For this report I calculated the density of states near the Fermi level, density and volume per atom of 10 crystals that contain titanium with PBE, using Quantum ESPRESSO, and the results are collected in the table. I added the mean atomic mass for comparison. It is taken from the formula and is not an output of the calculations.

| crystal | structure | DOS within 0.2 eV of the Fermi level (states/eV per atom) | mean atomic mass (u) | density (g/cm³) | volume per atom (Å³) |
|---|---|---|---|---|---|
| Ti3AlN4 | Pm-3m | 0.38 | 28 | 5.01 | 9.397 |
| TiCrC2 | P4/mmm | 0.59 | 31 | 5.46 | 9.425 |
| HfTiCrN3 | Imm2 | 0.35 | 53 | 8.70 | 10.197 |
| Ti4TaC5 | R-3m | 0.23 | 43 | 6.90 | 10.401 |
| NaTi2O3 | P-3m1 | 0.35 | 28 | 4.37 | 10.548 |
| Zr2Ti2NbN5 | C2/m | 0.40 | 44 | 6.72 | 10.900 |
| YTiO3 | R-3c | 0.36 | 37 | 5.24 | 11.722 |
| Ca2TiNbO6 | P4/mmm | 0.20 | 32 | 4.24 | 12.415 |
| TiNbSiC | R3m | 0.61 | 45 | 5.49 | 13.680 |
| Ti6PdPt | P4/mmm | 1.73 | 74 | 7.47 | 16.369 |

Of all the crystals in the table, HfTiCrN3 has the highest density (8.70 g/cm³) and Ca2TiNbO6 the lowest (4.24 g/cm³). When I compared the density with the mean atomic mass, a higher density was most of the time linked to a higher mean atomic mass. An example that breaks the pattern is Ti3AlN4 compared with Ca2TiNbO6. Its density (5.01 g/cm³) is higher than that of Ca2TiNbO6 (4.24 g/cm³), and still its mean atomic mass (28 u) is lower than the 32 u of Ca2TiNbO6. At first it seemed odd to me that Ca2TiNbO6 is less dense than Ti3AlN4 while having heavier atoms. The explanation is that the volume per atom is 12.415 Å³ in Ca2TiNbO6 against 9.397 Å³ in Ti3AlN4, and density is mean atomic mass divided by volume per atom. Averaged over the 3 crystals that contain oxygen, the density is 4.62 g/cm³. For the remaining crystals the average is 6.54 g/cm³.

I should mention that volumes from PBE are usually slightly larger than measured, which makes the densities slightly too low.